## Calculated mean nearest-neighbour distance and surface energy of films with (110) faces

Table entries give the mean nearest-neighbour distance and surface energy for 7 films with (110) faces. These values come from PET-OMat-S calculations carried out in UPET.

```
crystal       crystal structure    film  mean nearest-neighbour distance (Å)  surface energy (J/m²)
YCdPt(110)                 I4mm   7.8 Å                                2.880                  0.795
Au(110)                     fcc  13.0 Å                                2.867                  0.839
FeSb2(110)                 Pnnm   8.6 Å                                2.556                  0.870
MnAlAu2(110)            Heusler   6.8 Å                                2.747                  0.898
Al2Ru(110)         antifluorite   4.1 Å                                2.462                  1.307
Mn2NiAu(110)             P4/mmm   8.3 Å                                2.549                  1.355
Mn(110)                     fcc   8.7 Å                                2.500                  2.764
```

A higher surface energy usually goes together with a smaller mean nearest-neighbour distance in this table. The tendency does not hold for MnAlAu2(110) and FeSb2(110): MnAlAu2(110) has the higher surface energy, 0.898 J/m² against 0.870 J/m², but a larger mean nearest-neighbour distance, 2.747 Å against 2.556 Å.